Using CP2K 2026.2 with rev-vdW-DF2, we obtained the effective hole mass, effective electron mass and minimum direct gap of 7 crystals that contain titanium, listed in the table below. Structures used here come from earlier relaxations with PBE. No calculation was needed for the mean atomic mass, which follows from the formula.

```json
[
  {"crystal": "NaCa2LaTi4O12", "structure": "P-42m", "hole mass (mₑ)": 1.85, "electron mass (mₑ)": 0.67, "minimum direct gap (eV)": 1.86, "mean atomic mass (u)": 31},
  {"crystal": "Sr2TiSnO6", "structure": "P4/m", "hole mass (mₑ)": 1.14, "electron mass (mₑ)": 0.43, "minimum direct gap (eV)": 2.86, "mean atomic mass (u)": 44},
  {"crystal": "HfTiSi2C4", "structure": "P3m1", "hole mass (mₑ)": 1.90, "electron mass (mₑ)": 0.57, "minimum direct gap (eV)": 1.03, "mean atomic mass (u)": 41},
  {"crystal": "K2TiAs2", "structure": "Ibam", "hole mass (mₑ)": 0.33, "electron mass (mₑ)": 1.76, "minimum direct gap (eV)": 0.31, "mean atomic mass (u)": 55},
  {"crystal": "TiGe3O8", "structure": "C2/m", "hole mass (mₑ)": 1.54, "electron mass (mₑ)": 1.13, "minimum direct gap (eV)": 1.91, "mean atomic mass (u)": 33},
  {"crystal": "TiSi5C6", "structure": "R3", "hole mass (mₑ)": 1.57, "electron mass (mₑ)": 0.68, "minimum direct gap (eV)": 2.13, "mean atomic mass (u)": 22},
  {"crystal": "TiAg2WS6", "structure": "R3", "hole mass (mₑ)": 0.88, "electron mass (mₑ)": 0.60, "minimum direct gap (eV)": 0.64, "mean atomic mass (u)": 64}
]
```

The mean atomic mass and the effective hole mass tend to move in opposite directions. Where the mean atomic mass is higher, the effective hole mass is mostly smaller. HfTiSi2C4 and TiSi5C6 go against this tendency. HfTiSi2C4 has the higher mean atomic mass (41 u against 22 u), yet its effective hole mass, 1.90 mₑ, is larger than that of TiSi5C6, 1.57 mₑ. The effective hole mass spans from 0.33 mₑ for K2TiAs2 to 1.90 mₑ for HfTiSi2C4.

These results say nothing about whether every crystal here can be made. Some of them exist only on paper.